The table covers 10 point defects in crystals that contain titanium. Its columns give the outward shift of the neighbours, defect formation energy and maximum shift of a host atom. Every value comes from a calculation with SevenNet-0 in SevenNet 0.13.0.

| crystal | crystal structure | defect | mean outward shift of neighbours (Å) | defect formation energy (eV) | max. shift of a host atom (Å) |
|---|---|---|---|---|---|
| Ti2N | I4_1/amd | N vacancy, cell of 29 atoms | 0.020 | 0.295 | 0.033 |
| TiGa | P4/mmm | Ti-on-Ga antisite, cell of 32 atoms | 0.002 | 2.065 | 0.050 |
| MgTiCo6C2 | P4/mmm | C vacancy, cell of 39 atoms | -0.027 | 1.021 | 0.080 |
| Zr3TiWC5 | R3m | W-on-Zr antisite (site 2 of 3), cell of 30 atoms | -0.090 | 1.561 | 0.099 |
| ZrTiNO | R3m | Ti-on-Zr antisite, cell of 28 atoms | -0.077 | -0.350 | 0.133 |
| ZrTi3Si8 | C222 | Ti vacancy (14-fold site), cell of 35 atoms | -0.008 | 2.961 | 0.134 |
| BaTi2As2O | P4/mmm | As-on-Ti antisite, cell of 24 atoms | 0.192 | 3.208 | 0.192 |
| TiNb2MoN4 | P-6m2 | Nb vacancy, cell of 31 atoms | 0.038 | 2.174 | 0.194 |
| Hf2TiNbO8 | Pmmm | Hf vacancy (site 1 of 2), cell of 35 atoms | 0.227 | 8.357 | 0.300 |
| BaTiO3 | Amm2 | O vacancy (next to 1 Ti), cell of 29 atoms | 0.353 | 4.893 | 0.364 |

In most pairs of crystals, the one with the larger maximum shift of a host atom also has the higher defect formation energy. The Ti-on-Zr antisite in ZrTiNO is an exception. Its maximum shift of a host atom is larger than that of the Ti-on-Ga antisite in TiGa, 0.133 Å against 0.050 Å. Yet its defect formation energy is lower, -0.350 eV against 2.065 eV.

No charged defects are included. The energies are for atom exchange with the pure elements.